This entry covers 7 crystals that contain carbon. Their minimum direct gaps were calculated with B3LYP, using Quantum ESPRESSO 7.5. The geometries used here come from an earlier relaxation with PBEsol. The column of mean atomic mass comes from the formula, not from the calculations.

| crystal | structure | mean atomic mass (u) | minimum direct gap (eV) |
|---|---|---|---|
| HfSiC2 | P6_3mc | 58 | 2.333 |
| TiSiC2 | P6_3mc | 25 | 2.491 |
| SiC | wurtzite | 20 | 5.689 |
| ZrSiC2 | P6_3mc | 36 | 2.075 |
| Cu2CN2 | I4/mmm | 33 | 3.397 |
| SiC | zinc blende | 20 | 6.320 |
| ZrC | zinc blende | 52 | 1.361 |

The minimum direct gap is largest for SiC (zinc blende), with 6.320 eV. It is smallest for ZrC, with 1.361 eV. A larger minimum direct gap usually goes with a lower mean atomic mass here. This is a tendency, not a strict rule. HfSiC2 and ZrSiC2 do not fit the tendency. The minimum direct gap is 2.333 eV for HfSiC2 and 2.075 eV for ZrSiC2. The mean atomic mass is 58 u for HfSiC2 and 36 u for ZrSiC2, so the mean atomic mass of HfSiC2 is higher. Along TiSiC2 2.491 eV, ZrSiC2 2.075 eV, HfSiC2 2.333 eV, only one element changes, each time to the next one down its group. The minimum direct gap goes up at some steps and down at others.